For 7 point defects in crystals that contain silicon, the change in volume per atom, distance to the site's neighbours and maximum gap near the Fermi level were calculated with r2SCAN, using the unnamed plane-wave code. The table collects the results.

```
crystal      crystal structure                      defect  change in volume (%)  mean distance to neighbours (Å)  max. gap near the Fermi level (eV)
HfSiN2O                   P2_1  Ga-doped, cell of 30 atoms                  2.42                             1.88                                3.82
SiO2                      C2/c  Bi-doped, cell of 24 atoms                  4.66                             2.10                                4.17
SiC                        R3m                    3.57% In                  1.77                             2.12                                1.76
BeAg2SiS4                  I-4  Ga-doped, cell of 40 atoms                  0.65                             2.27                                2.66
SiGe3                     P2/m   P-doped, cell of 32 atoms                 −0.41                             2.39                                0.20
Cu2SiS3                 Cmc2_1  Ag-doped, cell of 36 atoms                  1.70                             2.49                                1.56
CdCuAgSiTe4                I-4                      20% Pb                  3.84                             3.09                                0.55
```

The largest distance to the site's neighbours belongs to CdCuAgSiTe4 with 20% Pb (3.09 Å), the smallest distance to the site's neighbours to Ga-doped HfSiN2O (1.88 Å). Crystals with a larger distance to the site's neighbours mostly have a smaller maximum gap near the Fermi level. Compare Bi-doped SiO2 with Ga-doped HfSiN2O: a larger distance to the site's neighbours for Bi-doped SiO2 (2.10 Å against 1.88 Å) comes with a larger maximum gap near the Fermi level (4.17 eV against 3.82 eV).